Below are 16 films with (11-20) faces with their ionisation energy, band gap and electron affinity. Each value was calculated in VASP 6.6.1 with PBE. The structures used here come from an earlier relaxation with PBEsol.

| crystal | crystal structure | film | ionisation energy (eV) | band gap (eV) | electron affinity (eV) |
|---|---|---|---|---|---|
| Al3GaO6(11-20) | R-3 | 7.3 Å | 7.3 | 3.06 | 4.20 |
| SrMoSnO6(11-20) | P312 | 10.7 Å | 6.9 | 1.59 | 5.30 |
| BN(11-20) | wurtzite | 7.6 Å | 6.6 | 3.96 | 2.65 |
| MgZnPI(11-20) | P3m1 | 4.3 Å | 5.6 | 2.28 | 3.28 |
| Cd2TeSe(11-20) | R3m | 8.9 Å | 5.4 | 1.40 | 4.04 |
| GaInN2(11-20) | P3m1 | 10.1 Å | 5.4 | 0.77 | 4.59 |
| AlIn2As3(11-20) | P3m1 | 8.4 Å | 5.1 | 1.16 | 3.90 |
| CdPbTeSe(11-20) | R3m | 4.3 Å | 5.0 | 1.51 | 3.50 |
| AlInSbAs(11-20) | R3m | 8.7 Å | 4.9 | 0.94 | 3.97 |
| Na2HCl(11-20) | R-3m | 5.6 Å | 4.6 | 3.04 | 1.56 |
| SiGe(11-20) | P3m1 | 7.8 Å, H-capped | 4.6 | 1.22 | 3.36 |
| SiGe3(11-20) | P3m1 | 11.9 Å, H-capped | 4.4 | 0.92 | 3.48 |
| La2O3(11-20) | P-3m1 | 9.8 Å | 3.8 | 2.63 | 1.21 |
| Li4PCl(11-20) | R-3m | 4.2 Å | 3.8 | 1.64 | 2.20 |
| CaScTlN2(11-20) | R3m | 5.1 Å | 3.7 | 1.14 | 2.52 |
| Ca2IN(11-20) | R-3m | 7.5 Å | 3.4 | 1.34 | 2.09 |

- SrMoSnO6(11-20) has the largest electron affinity in the table, 5.30 eV. La2O3(11-20) has the smallest electron affinity, 1.21 eV.
- As a rule of thumb, a higher ionisation energy comes with a larger electron affinity in this table. Some crystals do not follow it.
- One exception is BN(11-20). It has a higher ionisation energy than AlInSbAs(11-20) (6.6 eV against 4.9 eV), but its electron affinity is smaller (2.65 eV against 3.97 eV).
- MgZnPI(11-20) and AlIn2As3(11-20) are another exception. MgZnPI(11-20) has the higher ionisation energy (5.6 eV against 5.1 eV), but its electron affinity is smaller: 3.28 eV against 3.90 eV.
- For the 3 crystals that contain indium, the electron affinity averages 4.15 eV. For the remaining crystals it averages 3.03 eV.